Crystals that contain sodium: bulk modulus and refractive index

Below are the bulk modulus and refractive index of 10 crystals that contain sodium. They were calculated, not measured. The method was PBEsol, and the program was VASP.

```json
[
  {"crystal": "BaNaHfNbO6 (F-43m)", "bulk modulus (GPa)": 182, "long-wavelength refractive index": 2.3},
  {"crystal": "Na4Br3F (Pm-3m)", "bulk modulus (GPa)": 24, "long-wavelength refractive index": 1.6},
  {"crystal": "KNaTaNbO6 (Pmmm)", "bulk modulus (GPa)": 199, "long-wavelength refractive index": 2.4},
  {"crystal": "Na2MgSeS (I2_12_12_1)", "bulk modulus (GPa)": 26, "long-wavelength refractive index": 1.9},
  {"crystal": "Cs3NaI4 (Pm-3m)", "bulk modulus (GPa)": 11, "long-wavelength refractive index": 1.7},
  {"crystal": "Rb2KNaS6 (Cm)", "bulk modulus (GPa)": 19, "long-wavelength refractive index": 2.1},
  {"crystal": "BaNa2S2 (P-3m1)", "bulk modulus (GPa)": 37, "long-wavelength refractive index": 2.0},
  {"crystal": "K3NaI4 (Pm-3m)", "bulk modulus (GPa)": 13, "long-wavelength refractive index": 1.7},
  {"crystal": "Na3AsS4 (I-43m)", "bulk modulus (GPa)": 27, "long-wavelength refractive index": 2.2},
  {"crystal": "Na2TaNbO6 (Fm-3m)", "bulk modulus (GPa)": 201, "long-wavelength refractive index": 2.4}
]
```

The table shows a tendency. A higher bulk modulus usually comes with a higher refractive index. Na2MgSeS and Rb2KNaS6 go against this tendency. Na2MgSeS has the higher bulk modulus, 26 GPa against 19 GPa. Yet its refractive index is lower, 1.9 against 2.1. Split the table into the 3 crystals that contain niobium and the others. The mean refractive index is 2.4 in the first group. It is 1.9 in the second.